Below are 15 point defects in crystals that contain lead. For each one, GPAW calculations at the PBE level give the maximum gap near the Fermi level and distance to the site's neighbours shown.

| crystal | crystal structure | defect | max. gap near the Fermi level (eV) | mean distance to neighbours (Å) |
|---|---|---|---|---|
| Rb2PbO3 | Cmc2_1 | Al-doped, cell of 36 atoms | 0.695 | 1.898 |
| PbTiO3 | P4mm | 25% Sb | 2.046 | 2.114 |
| ZrTiPb2O6 | Pmm2 | 16.7% N | 1.457 | 2.121 |
| SiPbC2 | R3m | 14.3% Bi, −1% biaxial strain in the (0001) plane | 0.279 | 2.259 |
| SiPbB2O6 | R-3 | Sb-doped, cell of 40 atoms | 2.863 | 2.577 |
| PbF2 | fluorite | Na-doped, cell of 24 atoms | 4.408 | 2.636 |
| CsPbI3 | I4/mcm | 8.33% S | 1.250 | 2.638 |
| MgPb2SeS2 | Immm | Sb-doped, cell of 30 atoms | 0.333 | 2.834 |
| Pb2TeS | R-3m | 14.3% Se, −1.5% biaxial strain in the (0001) plane | 0.326 | 3.089 |
| PbIF | – | Bi-doped, sheet, cell of 24 atoms | 0.933 | 3.093 |
| PbBr2 | – | 25% Sb, sheet | 1.250 | 3.103 |
| SnPb2TeS2 | P3m1 | Bi-doped, cell of 24 atoms | 0.215 | 3.159 |
| PbTe | rock salt | Ge-doped, cell of 32 atoms | 0.792 | 3.167 |
| Pb2SeS | R-3m | Te-doped, cell of 28 atoms | 0.426 | 3.200 |
| CsPb2Br5 | I4/mcm | Rb-doped, cell of 32 atoms | 3.046 | 3.808 |

- The distance to the site's neighbours ranges from 1.898 Å for Al-doped Rb2PbO3 up to 3.808 Å for Rb-doped CsPb2Br5.
- In this table the maximum gap near the Fermi level does not follow the distance to the site's neighbours in any clear way.
- Na-doped PbF2 (2.636 Å) and CsPbI3 with 8.33% S (2.638 Å) hardly differ in distance to the site's neighbours. Their maximum gap near the Fermi level values, 4.408 eV and 1.250 eV, differ clearly.
- The 4 crystals that contain oxygen have a mean distance to the site's neighbours of 2.177 Å. The others average 2.999 Å.